## Band gaps of crystals of space group Pc

The following table gives calculated band gaps for 7 crystals of space group Pc. The calculations used PBEsol and were carried out with VASP. Prior to these calculations, all structures had been relaxed using PBE. The column of mean atomic mass is computed from composition, not from the calculations.

| crystal | mean atomic mass (u) | band gap (eV) |
|---|---|---|
| Mg2SiGeN4 | 26 | 3.18 |
| Zn2SiGeN4 | 36 | 2.41 |
| TaSbP4O10 | 37 | 1.56 |
| HfZn2SnN4 | 60 | 1.15 |
| Nb2AsP | 73 | 0.00 |
| Al2In2BiSbP2 | 85 | 0.00 |
| ZrHfSe4 | 98 | 0.65 |

Crystals with a higher mean atomic mass tend to have a smaller band gap, although the relation is not strict. ZrHfSe4 and Nb2AsP run against the tendency: with a mean atomic mass of 98 u against 73 u, ZrHfSe4 has the higher mean atomic mass, whereas its band gap, 0.65 eV against 0.00 eV, is larger. Of the crystals listed, 3 contain nitrogen. Their mean band gap is 2.25 eV, against 0.55 eV for the remainder. As is usual for PBEsol, the calculated band gaps are expected to be smaller than measured band gaps.